# Calculated density of states near the Fermi level and volume per atom for crystals of space group P-3m1

Below are density of states near the Fermi level and volume per atom of 12 crystals of space group P-3m1. None of the values is measured. They were computed in SIESTA 5.4.2 with LDA. The mean atomic mass column needs no calculation. The formula alone fixes it.

```json
[
  {"crystal": "HfTeSe", "DOS within 0.2 eV of the Fermi level (states/eV per atom)": 0.214, "volume per atom (Å³)": 25.743, "mean atomic mass (u)": 128.35},
  {"crystal": "TiNbAlC", "DOS within 0.2 eV of the Fermi level (states/eV per atom)": 0.299, "volume per atom (Å³)": 13.776, "mean atomic mass (u)": 44.94},
  {"crystal": "WMoC2", "DOS within 0.2 eV of the Fermi level (states/eV per atom)": 0.330, "volume per atom (Å³)": 10.199, "mean atomic mass (u)": 75.95},
  {"crystal": "Pt3Si2", "DOS within 0.2 eV of the Fermi level (states/eV per atom)": 0.367, "volume per atom (Å³)": 15.543, "mean atomic mass (u)": 128.28},
  {"crystal": "AlBSb2", "DOS within 0.2 eV of the Fermi level (states/eV per atom)": 0.391, "volume per atom (Å³)": 21.941, "mean atomic mass (u)": 70.33},
  {"crystal": "Ga2Pb2Te5", "DOS within 0.2 eV of the Fermi level (states/eV per atom)": 0.394, "volume per atom (Å³)": 28.526, "mean atomic mass (u)": 132.43},
  {"crystal": "NbAlSiC", "DOS within 0.2 eV of the Fermi level (states/eV per atom)": 0.428, "volume per atom (Å³)": 13.256, "mean atomic mass (u)": 40.00},
  {"crystal": "GaIn2P3", "DOS within 0.2 eV of the Fermi level (states/eV per atom)": 0.490, "volume per atom (Å³)": 18.929, "mean atomic mass (u)": 65.38},
  {"crystal": "TiSnTe4", "DOS within 0.2 eV of the Fermi level (states/eV per atom)": 0.526, "volume per atom (Å³)": 28.101, "mean atomic mass (u)": 112.83},
  {"crystal": "PdWTe4", "DOS within 0.2 eV of the Fermi level (states/eV per atom)": 0.559, "volume per atom (Å³)": 24.991, "mean atomic mass (u)": 133.44},
  {"crystal": "GaCuTeSe", "DOS within 0.2 eV of the Fermi level (states/eV per atom)": 0.622, "volume per atom (Å³)": 24.070, "mean atomic mass (u)": 84.96},
  {"crystal": "GaAuTeSe", "DOS within 0.2 eV of the Fermi level (states/eV per atom)": 0.624, "volume per atom (Å³)": 24.078, "mean atomic mass (u)": 118.32}
]
```

The largest volume per atom belongs to Ga2Pb2Te5, at 28.526 Å³. The smallest belongs to WMoC2, at 10.199 Å³. The trend is positive. A larger volume per atom usually comes with a higher mean atomic mass. GaCuTeSe goes against this trend. Its volume per atom is larger than that of Pt3Si2, 24.070 Å³ against 15.543 Å³. Yet its mean atomic mass is lower, 84.96 u against 128.28 u. Split the table by whether the crystals contain carbon. The 3 that do average 12.410 Å³ in volume per atom. The rest average 23.547 Å³.